For 10 point defects in crystals that contain aluminium we calculated the maximum atomic spin moment and gap between filled and empty levels with r2SCAN, using VASP 6.6.1, and the results are collected in the table below. We took structures that had already been relaxed with LDA.

| crystal | crystal structure | defect | max. spin moment of an atom (μB) | gap between filled and empty levels (eV) |
|---|---|---|---|---|
| Mg2NbAlO6 | R3 | Al vacancy, cell of 39 atoms | 0.39 | 0.331 |
| AlBN2 | P-4m2 | N vacancy, −1.2% biaxial strain in the (001) plane, cell of 63 atoms | 0.15 | 0.885 |
| Sc3AlInN5 | R3m | Hg-doped, cell of 40 atoms | 0.12 | 0.000 |
| Al7GaN8 | Cm | Al vacancy (site 6 of 7), cell of 31 atoms | 0.51 | 0.475 |
| GaAlN2 | P3m1 | H interstitial, cell of 37 atoms | 0.28 | 0.103 |
| CsAlO2 | Fd-3m | N-doped, cell of 32 atoms | 0.55 | 0.000 |
| GaAl3N4 | P3m1 | Al vacancy (site 1 of 3), cell of 31 atoms | 0.51 | 0.451 |
| Sc2AlInN4 | P2/m | Mn-doped, −0.5% biaxial strain in the (001) plane, cell of 32 atoms | 2.04 | 0.209 |
| AlGa2InO6 | R3 | In vacancy, cell of 39 atoms | 0.47 | 0.046 |
| ScAlN2 | R3m | Si-doped, cell of 28 atoms | 0.22 | 0.904 |

For the 3 crystals that contain indium, the mean gap between filled and empty levels comes to 0.085 eV, and for the rest it comes to 0.450 eV. Sorting the crystals by maximum atomic spin moment gives no clear ordering of the gap between filled and empty levels.